Below are 11 yttrium vacancies with their density of states near the Fermi level and maximum shift of a host atom. Every value comes from an r2SCAN calculation in VASP 6.6.1.

\begin{tabular}{lrrrr}
\hline
crystal & crystal structure & defect & DOS within 0.4 eV of the Fermi level (states/eV per atom) & max. shift of a host atom (Å) \\
\hline
YTiGe & P4/nmm & Y vacancy, cell of 23 atoms & 0.970 & 0.22 \\
YMg & P-6m2 & Y vacancy (next to 3 Mg and 9 Y), cell of 23 atoms & 0.950 & 1.04 \\
YMg2 & P6\_3/mmc & Y vacancy, cell of 35 atoms & 0.944 & 0.10 \\
YRu3B2 & P6/mmm & Y vacancy, cell of 35 atoms & 0.786 & 0.40 \\
YIr2 & cubic Laves & Y vacancy, cell of 23 atoms & 0.736 & 0.39 \\
YAg & CsCl type & Y vacancy, cell of 31 atoms & 0.702 & 0.17 \\
YIn3N4 & Pm-3m & Y vacancy, cell of 31 atoms & 0.561 & 0.07 \\
YSc2N3 & P-3m1 & Y vacancy, cell of 23 atoms & 0.362 & 0.14 \\
YNi2B2C & I4/mmm & Y vacancy, cell of 29 atoms & 0.319 & 0.08 \\
YB2 & P6/mmm & Y vacancy, cell of 23 atoms & 0.250 & 0.04 \\
YC2 & I4/mmm & Y vacancy, cell of 23 atoms & 0.207 & 0.07 \\
\hline
\end{tabular}

In general, the density of states near the Fermi level is higher where the maximum shift of a host atom is larger, though not in every case. The Y vacancy in YRu3B2 and the Y vacancy in YTiGe go against the tendency. With 0.40 Å against 0.22 Å, the maximum shift of a host atom of the Y vacancy in YRu3B2 is larger, while its density of states near the Fermi level, 0.786 states/eV per atom, is lower than that of the Y vacancy in YTiGe, 0.970 states/eV per atom. The Y vacancy in YMg has the largest maximum shift of a host atom in the table, 1.04 Å, and the Y vacancy in YB2 has the smallest, at 0.04 Å.